The volume per atom and band gap of crystals that contain lead

We calculated the volume per atom and band gap for 10 crystals that contain lead with PBE in VASP, and the results are listed below.

```
crystal	structure	volume per atom (Å³)	band gap (eV)
CsPbCl3	cubic perovskite	37.8	2.22
ZrPb2O4	Cmce	16.2	2.18
PbO2	Aea2	16.3	1.71
PbS	P6_3/mmc	33.0	1.45
PbSe	P4/nmm	30.2	0.40
Zn2Pb	P-3m1	22.3	0.00
ZnPbF	Pmmn	20.9	0.00
K4CuPb	P-43m	71.5	0.00
Pb3O2	P-3m1	20.6	0.00
PbB4	Pmmm	15.7	0.00
```

If you compare the volume per atom with the band gap, no clear pattern shows up in this table.

One thing to know about PBE: it usually overestimates volumes slightly, and so it underestimates densities slightly.